For 7 crystals that contain lanthanum, we calculated the densities of states near the Fermi level. The calculations used WC and were carried out in PySCF. The crystal structures were relaxed beforehand with PBEsol. Unlike the other columns, the mean atomic mass is not a calculated value. It is read off the formula.

```
crystal,DOS within 0.2 eV of the Fermi level (states/eV per atom),mean atomic mass (u)
LaI (NiAs type),0.408,132.91
LaIn5Rh (P4/mmm),0.315,116.56
La3InN (Pm-3m),0.474,109.11
LiLaAg2 (P4/mmm),0.590,90.40
La2FeRuSi2 (P-4m2),0.812,81.82
LaInN2 (P4/mmm),0.339,70.44
LaB6 (Pm-3m),0.119,29.11
```

In this table, the mean atomic mass and the density of states near the Fermi level show no clear relation.